I calculated the band gaps of 6 crystals of space group Cmcm with LDA in GPAW 26.7.0 and list the results in the table below. For the crystal structures, I relied on a prior relaxation performed with r2SCAN+rVV10. Note on the mass column: these values follow from the formulas and were not computed.

| crystal | band gap (eV) | mean atomic mass (u) |
|---|---|---|
| WSe3 | 0.00 | 105.19 |
| GaB2N3 | 2.40 | 22.23 |
| InCl | 0.95 | 75.13 |
| AlB2N3 | 3.15 | 15.10 |
| GaIn2N3 | 0.18 | 56.90 |
| PbSe | 0.67 | 143.09 |

As a rule, though not without exceptions, the crystals with a larger band gap are those whose mean atomic mass is lower. Compare InCl and GaIn2N3. The band gap of InCl is larger (0.95 eV against 0.18 eV), but its mean atomic mass is higher (75.13 u against 56.90 u), contrary to the tendency. The 3 crystals that contain nitrogen have a mean band gap of 1.91 eV, against 0.54 eV for the rest. I find the largest band gap for AlB2N3 and the smallest for WSe3, at 3.15 eV and 0.00 eV respectively.